## Calculated lattice parameter b, formation energy and lattice parameter a for crystals of space group Fmm2 that contain silicon

This entry recorded the lattice parameter b, formation energy and lattice parameter a of 10 crystals of space group Fmm2 that contain silicon. All values were calculated at the r2SCAN+SOC level with the unnamed code.

| crystal | b (Å) | formation energy (eV/atom) | a (Å) |
|---|---|---|---|
| V3MoSi2 | 8.17 | −0.4383 | 4.862 |
| Ti3MoSi2 | 8.43 | −0.6715 | 4.953 |
| TiTa3Si2 | 8.73 | −0.6603 | 5.012 |
| Ta3WSi2 | 8.60 | −0.4927 | 5.034 |
| Ta3NbSi2 | 8.74 | −0.6272 | 5.060 |
| HfTa3Si2 | 8.89 | −0.6530 | 5.081 |
| ZrTa3Si2 | 8.93 | −0.6407 | 5.108 |
| ZrHfTa2Si2 | 9.12 | −0.7070 | 5.151 |
| Zr3WSi2 | 8.86 | −0.6227 | 5.213 |
| Zr3MoSi2 | 8.87 | −0.6744 | 5.235 |

The lattice parameter b ranged from 8.17 Å for V3MoSi2 to 9.12 Å for ZrHfTa2Si2. The table showed a tendency for crystals of larger lattice parameter a to have a larger lattice parameter b.

An exception was Zr3WSi2: its lattice parameter a of 5.213 Å was larger than the 5.081 Å of HfTa3Si2, yet its lattice parameter b, 8.86 Å, was smaller than that of HfTa3Si2, 8.89 Å. Zr3MoSi2 and ZrTa3Si2 likewise did not follow the tendency: with 5.235 Å against 5.108 Å, Zr3MoSi2 had the larger lattice parameter a, while its lattice parameter b was smaller, at 8.87 Å against 8.93 Å for ZrTa3Si2. Divided into the 4 crystals that contain zirconium and the remaining ones, the table gave mean values of lattice parameter b of 8.95 Å and 8.59 Å. Where a single element was replaced by the one below it in its group, the lattice parameter b rose at some steps and fell at others (TiTa3Si2 8.73 Å, ZrTa3Si2 8.93 Å, HfTa3Si2 8.89 Å).